Work function and density of states near the Fermi level for a set of films with (100) faces

The values below are calculated, not measured. They give the work function and density of states near the Fermi level of 9 films with (100) faces, from BLYP runs in SIESTA. We did not relax the structures again. They had been relaxed with r2SCAN before.

```
crystal        crystal structure    film  work function (eV)  DOS within 0.2 eV of the Fermi level (states/eV per atom)
Sr2AlO4(100)              I4/mmm   9.4 Å                4.43                                                      0.932
Ta2Ni3(100)               P4/nmm   9.4 Å                3.42                                                      0.889
BaSi(100)                   Cmcm   7.4 Å                1.54                                                      0.836
TaPd8(100)                I4/mmm  12.4 Å                4.32                                                      0.820
La4InTe3(100)             I4/mmm   6.4 Å                2.64                                                      0.624
Ti5MoN6(100)                C2/m  13.4 Å                2.81                                                      0.469
Sc2AlSi2(100)             P4/mbm  19.6 Å                2.83                                                      0.465
TiNbO4(100)                I-4m2   3.9 Å                3.67                                                      0.462
Sr2Cu3O5(100)               Cmmm   5.8 Å                3.46                                                      0.385
```

The density of states near the Fermi level ranges from 0.385 states/eV per atom for Sr2Cu3O5(100) to 0.932 states/eV per atom for Sr2AlO4(100). No clear pattern connects the density of states near the Fermi level with the work function in this table. BaSi(100) and TaPd8(100) have nearly the same density of states near the Fermi level: 0.836 states/eV per atom and 0.820 states/eV per atom. Their work function differs clearly, 1.54 eV against 4.32 eV.